Here are the calculated change in volume per atom, distance to the site's neighbours and gap between filled and empty levels for 8 point defects in crystals that contain indium, obtained with PBEsol in the unnamed plane-wave code.

```
crystal,crystal structure,defect,change in volume (%),mean distance to neighbours (Å),gap between filled and empty levels (eV)
Ga5In2P7,Imm2,20% Hg,2.586,2.500,0.000
InCuSe2,I-42d,10% W,1.966,2.395,0.000
Al4GaInAs2P4,C2,"Ge-doped, cell of 36 atoms",0.216,2.478,0.000
In2SbAs,P-4m2,"Sn-doped, cell of 32 atoms",0.733,2.755,0.000
InCuO2,R-3m,12.5% S,3.205,2.119,0.460
In2S3,R-3c,"Al-doped, cell of 30 atoms",-1.961,2.456,0.589
Ba2In2O5,Ima2,"Ga-doped, cell of 36 atoms",-1.921,2.123,1.051
In2Si2O7,C2/m,"Sb-doped, cell of 55 atoms",0.734,2.273,1.948
```

The mean gap between filled and empty levels is 1.153 eV for the 3 crystals that contain oxygen and 0.118 eV for the remainder. On the whole, the distance to the site's neighbours is smaller where the gap between filled and empty levels is larger. Compare Sb-doped In2Si2O7 with InCuO2 with 12.5% S: gap between filled and empty levels 1.948 eV against 0.460 eV, distance to the site's neighbours 2.273 Å against 2.119 Å. The gap between filled and empty levels of Sb-doped In2Si2O7 is larger, and still its distance to the site's neighbours is larger.